Calculated formation energy and mean nearest-neighbour distance of crystals that contain phosphorus

This section reports calculated formation energy and mean nearest-neighbour distance for 13 crystals that contain phosphorus. All values were obtained with r2SCAN+SOC as implemented in the unnamed plane-wave code.

| crystal | formation energy (eV/atom) | mean nearest-neighbour distance (Å) |
|---|---|---|
| B6SbP2N3 (P31m) | 0.1210 | 1.73 |
| AlIn3PN3 (P3m1) | -0.2617 | 2.12 |
| Cd2SiGeP4 (I-4) | -0.2307 | 2.34 |
| VP2 (C2/m) | -0.6611 | 2.37 |
| MoP2 (C2/m) | -0.5230 | 2.39 |
| Al2InAs2P (P3m1) | -0.5559 | 2.44 |
| Na4Ag5P3 (P-1) | -0.1028 | 2.50 |
| Nb2V2Si4As3P (I4mm) | -0.5505 | 2.55 |
| AlGa3Sb3P (Pmm2) | -0.2852 | 2.56 |
| Na7Ag2P3 (C2/m) | -0.2640 | 2.59 |
| NaSrP (P-62m) | -0.9909 | 3.01 |
| BaNa3Sr2P3 (Amm2) | -0.9842 | 3.02 |
| Ba2Na3SrP3 (Amm2) | -0.9817 | 3.07 |

No crystal in the table exceeds the mean nearest-neighbour distance of Ba2Na3SrP3, which is 3.07 Å, and none falls below that of B6SbP2N3, which is 1.73 Å. There is a general tendency for the formation energy to be lower in crystals with a larger mean nearest-neighbour distance. The tendency does not hold for Na7Ag2P3 and VP2: with 2.59 Å the mean nearest-neighbour distance of Na7Ag2P3 is larger than the 2.37 Å of VP2, while the formation energy of Na7Ag2P3, -0.2640 eV/atom, is higher than that of VP2, -0.6611 eV/atom.